# Elastic constant C11 and mean nearest-neighbour distance in a set of crystals that contain bromine

Listed here are 8 crystals that contain bromine together with their elastic constant C11 and mean nearest-neighbour distance, each value having been calculated at the PBEsol level in VASP 6.6.1.

```
crystal               C11 (GPa)  mean nearest-neighbour distance (Å)
CsRbMg2I3Br3 (P-6m2)      22.25                               2.9893
CsTiTlBr6 (P3m1)          25.92                               2.7042
Rb3BrO (Pm-3m)            42.42                               2.9515
AgBr (wurtzite)           42.84                               2.6548
Rb2IBrO6 (R3m)            48.36                               2.0104
KBrO3 (R3m)               48.69                               1.9153
BaNa2BrN (P4/mmm)         58.77                               2.6508
La2Br3F3 (P-6)            80.01                               2.6974
```

A larger mean nearest-neighbour distance is usually accompanied by a lower elastic constant C11 in this table. An exception is La2Br3F3 compared with Rb2IBrO6. Its mean nearest-neighbour distance is larger: 2.6974 Å versus 2.0104 Å. Its elastic constant C11 is higher: 80.01 GPa versus 48.36 GPa.

Such calculations leave open whether every crystal listed can be made. Some exist only on paper.